# Maximum zone-centre phonon frequency without LO shift and volume per atom of crystals of two elements

Given below are maximum zone-centre phonon frequency without LO shift and volume per atom of 11 crystals of two elements, as calculated with LDA+SOC using the unnamed code.

```json
[
  {"crystal": "InP", "structure": "zinc blende", "max. phonon at Γ, no LO shift (cm⁻¹)": 303.94, "volume per atom (Å³)": 24.70},
  {"crystal": "PtPb2", "structure": "fluorite", "max. phonon at Γ, no LO shift (cm⁻¹)": 108.64, "volume per atom (Å³)": 24.27},
  {"crystal": "ScTe", "structure": "rock salt", "max. phonon at Γ, no LO shift (cm⁻¹)": 219.70, "volume per atom (Å³)": 23.69},
  {"crystal": "ThAl2", "structure": "P6/mmm", "max. phonon at Γ, no LO shift (cm⁻¹)": 401.17, "volume per atom (Å³)": 22.29},
  {"crystal": "In2Pt", "structure": "antifluorite", "max. phonon at Γ, no LO shift (cm⁻¹)": 145.85, "volume per atom (Å³)": 20.92},
  {"crystal": "ScSe", "structure": "rock salt", "max. phonon at Γ, no LO shift (cm⁻¹)": 256.57, "volume per atom (Å³)": 19.04},
  {"crystal": "ScP", "structure": "rock salt", "max. phonon at Γ, no LO shift (cm⁻¹)": 333.42, "volume per atom (Å³)": 17.57},
  {"crystal": "WS2", "structure": "P6_3/mmc", "max. phonon at Γ, no LO shift (cm⁻¹)": 440.65, "volume per atom (Å³)": 17.15},
  {"crystal": "SnC", "structure": "zinc blende", "max. phonon at Γ, no LO shift (cm⁻¹)": 565.56, "volume per atom (Å³)": 15.57},
  {"crystal": "WSi2", "structure": "I4/mmm", "max. phonon at Γ, no LO shift (cm⁻¹)": 449.60, "volume per atom (Å³)": 13.13},
  {"crystal": "ScN", "structure": "rock salt", "max. phonon at Γ, no LO shift (cm⁻¹)": 315.94, "volume per atom (Å³)": 10.85}
]
```

Where the maximum zone-centre phonon frequency without LO shift is higher, the volume per atom is usually smaller. Compare InP (maximum zone-centre phonon frequency without LO shift 303.94 cm⁻¹, volume per atom 24.70 Å³) with In2Pt (maximum zone-centre phonon frequency without LO shift 145.85 cm⁻¹, volume per atom 20.92 Å³). InP has the higher maximum zone-centre phonon frequency without LO shift, yet the larger volume per atom. The highest maximum zone-centre phonon frequency without LO shift is found for SnC (565.56 cm⁻¹), the lowest for PtPb2 (108.64 cm⁻¹).